**Young's modulus, elastic constant C44, formation energy and elastic constant C11 calculated for crystals that contain antimony**

The following table gives the Young's modulus, elastic constant C44, formation energy and elastic constant C11 of 6 crystals that contain antimony, as calculated in SIESTA with LDA.

| crystal | structure | Young's modulus (GPa) | C44 (GPa) | formation energy (eV/atom) | C11 (GPa) |
|---|---|---|---|---|---|
| BSbO4 | I4_1/amd | 294.7 | 125.6 | -2.01 | 437 |
| Mn2FeSb | F-43m | 231.5 | 124.2 | 0.19 | 294 |
| GeSb2O6 | P-31m | 128.8 | 43.7 | -1.43 | 249 |
| BiSbTe3 | R3m | 69.6 | 43.0 | -0.17 | 89 |
| Bi3Sb5 | R3m | 60.1 | 25.5 | 0.01 | 96 |
| BSb | P-6m2 | 79.1 | 6.1 | 0.89 | 271 |

In most cases, a higher elastic constant C44 goes together with a lower formation energy. Compare Mn2FeSb and BiSbTe3: the elastic constant C44 is higher for Mn2FeSb (124.2 GPa as opposed to 43.0 GPa), yet the formation energy of Mn2FeSb is higher, at 0.19 eV/atom against -0.17 eV/atom. Two crystals with nearly equal elastic constant C44 are GeSb2O6 (43.7 GPa) and BiSbTe3 (43.0 GPa). Their formation energy still differs clearly: -1.43 eV/atom for GeSb2O6, -0.17 eV/atom for BiSbTe3. At the upper end of the formation energy values is BSb, with 0.89 eV/atom. At the lower end is BSbO4, with -2.01 eV/atom.